## Table of lattice parameter a and Fermi velocity for crystals with the rock-salt structure

We consider 8 crystals with the rock-salt structure. For each of them, lattice parameter a and Fermi velocity were calculated with PBE+D4, using CP2K 2026.2.

| crystal | a (Å) | mean Fermi velocity (×10⁵ m/s) |
|---|---|---|
| AuSe | 5.431 | 10.93 |
| GaS | 5.197 | 8.86 |
| LaS | 5.839 | 8.38 |
| GaP | 5.099 | 8.35 |
| LaBi | 6.596 | 6.33 |
| LaSb | 6.485 | 6.08 |
| CdTe | 6.058 | 5.57 |
| AgF | 4.960 | 2.04 |

For LaBi the lattice parameter a is 6.596 Å, the largest value in the table. For AgF it is 4.960 Å, the smallest value. Plotting the Fermi velocity against the lattice parameter a would give a scattered picture. In this table the two show no clear connection. We now average the lattice parameter a over two groups. For the 3 crystals that contain lanthanum, the mean is 6.307 Å. For all others it is 5.349 Å.